Calculated effective hole mass, effective electron mass and band gap for crystals of three elements

The table lists the effective hole mass, effective electron mass and band gap of 9 crystals of three elements, calculated with LDA in GPAW. We relax all structures with PBE before these calculations. The mean atomic mass column reflects the formula of each crystal, not a computed value.

```
crystal               hole mass (mₑ)  electron mass (mₑ)  mean atomic mass (u)  band gap (eV)
AlGaO3 (R3c)                   1.509                0.32                    29          3.566
GaAlN2 (P3m1)                  0.666                0.23                    31          2.772
ZrGeO4 (Cmmm)                  1.727                0.34                    38          1.131
Zr3GeO8 (P2/m)                 1.964                0.55                    40          1.948
ScInO3 (R3c)                   1.678                0.39                    42          2.594
VCoSi (half-Heusler)           0.620                0.34                    46          0.470
Ga5InP6 (Cm)                   0.211                0.12                    54          0.906
Ta3SbO10 (Pm)                  2.163                0.64                    59          0.993
ZnPb2Cl6 (I4/mmm)              1.302                0.52                    77          1.726
```

At 3.566 eV, the band gap of AlGaO3 is the largest in the set. VCoSi has the smallest, 0.470 eV. A larger band gap usually goes with a lower mean atomic mass in this set. One exception is ZnPb2Cl6 compared with VCoSi. Its band gap is larger (1.726 eV against 0.470 eV), while its mean atomic mass is higher (77 u against 46 u). The mean band gap is 2.415 eV over the 3 crystals that contain gallium and 1.477 eV over the others.